# Films that contain silicon: ionisation energy and surface energy

For each of 7 films that contain silicon, the table gives ionisation energy and surface energy. The values come from calculations with PBEsol, carried out in GPAW 26.7.0.

```
crystal         crystal structure    film  ionisation energy (eV)  surface energy (J/m²)
LaTaSi2O8(100)              I-4m2  10.3 Å                   7.005                    0.5
SnGeSiC(11-20)                R3m   3.7 Å                   4.950                    0.9
SiGe5C6(10-10)               P31m   9.5 Å                   4.588                    1.0
SnSiO4(010)                  Cmmm  12.9 Å                   7.317                    1.2
ZnSiN2(11-20)                 R3m   6.1 Å                   5.697                    1.3
SiGeO4(001)                P2_1/c   9.4 Å                   7.213                    1.8
MgSiN2(010)                Pna2_1   6.5 Å                   5.459                    2.1
```

Between surface energy and ionisation energy there is no evident correlation here. Across the table, the surface energy ranges from 0.5 J/m² for LaTaSi2O8(100) to 2.1 J/m² for MgSiN2(010).